# Results for crystals of two elements: density and degree of spin polarisation near the Fermi level

The following table gives the density and degree of spin polarisation near the Fermi level of 8 crystals of two elements, as calculated in VASP 6.6.1 with PBE.

```
crystal  structure  density (g/cm³)  degree of spin polarisation (%)
TiCu     NiAs type             5.62                               41
CoRu          P2/m            10.84                                8
FeW3          R-3m            16.79                               31
Ni5Au2        C2/m            12.61                               78
NdGa          Cmcm             6.60                               53
CrNi4         I4/m             8.76                                0
Ni2Pd    CdI2 type             9.84                               77
CoAs          Pnma             8.25                               14
```

In this table, the density and the degree of spin polarisation near the Fermi level show no clear relation to each other.